Transverse speed of sound, shear modulus, longitudinal speed of sound and volume per atom of crystals that contain iridium

Each row is one of 20 crystals that contain iridium, and the columns give its transverse speed of sound, shear modulus, longitudinal speed of sound and volume per atom as calculated with PBEsol using VASP.

```
crystal       structure  transverse speed of sound (km/s)  shear modulus (GPa)  longitudinal speed of sound (km/s)  volume per atom (Å³)
IrF3               R-3c                               1.8                 29.2                                 3.5                 12.12
ZrIrSi3            I4mm                               2.2                 35.7                                 5.2                 15.86
Al3Ir             P-6m2                               2.2                 35.1                                 4.7                 15.16
Al3Ir              Pmm2                               2.5                 48.5                                 5.3                 14.35
Ir3Ge            I4/mcm                               2.6                124.5                                 5.0                 14.16
KIrS2             P-3m1                               2.6                 41.6                                 4.7                 19.98
HfIr2       cubic Laves                               2.7                140.9                                 5.0                 16.34
IrSbSe            P2_13                               2.8                 87.6                                 4.9                 19.73
Al2CuIr           P-6m2                               2.8                 74.1                                 5.3                 13.82
Ga2IrRu         Heusler                               2.8                105.8                                 5.4                 13.51
PdIr3        Cu3Au type                               2.8                159.5                                 5.3                 14.17
IrAsSe            P2_13                               3.1                106.0                                 5.4                 17.50
IrW                Pmma                               3.1                205.0                                 5.5                 14.75
Co2Ir         CdI2 type                               3.2                145.6                                 5.7                 11.93
Co3IrSi3Ge           R3                               3.2                 98.5                                 6.2                 11.62
CoIr3        Cu3Au type                               3.3                212.7                                 5.7                 13.17
Ni3IrSi8          Pm-3m                               3.3                 66.6                                 6.6                 13.54
Co3Ir        Cu3Au type                               3.4                154.1                                 5.6                 11.17
NbVIr6            Fm-3m                               3.5                231.1                                 5.9                 14.18
IrRu3        Cu3Au type                               4.0                239.0                                 6.7                 13.53
```

IrRu3 has the highest transverse speed of sound, 4.0 km/s, and IrF3 the lowest, 1.8 km/s. Where the longitudinal speed of sound is higher, the transverse speed of sound is usually higher too. An exception is Al3Ir (Pmm2): its longitudinal speed of sound is higher than that of IrSbSe (5.3 km/s against 4.9 km/s), yet its transverse speed of sound is lower (2.5 km/s against 2.8 km/s). Take the 4 crystals that contain cobalt. Their mean transverse speed of sound is 3.3 km/s, against 2.8 km/s for the others.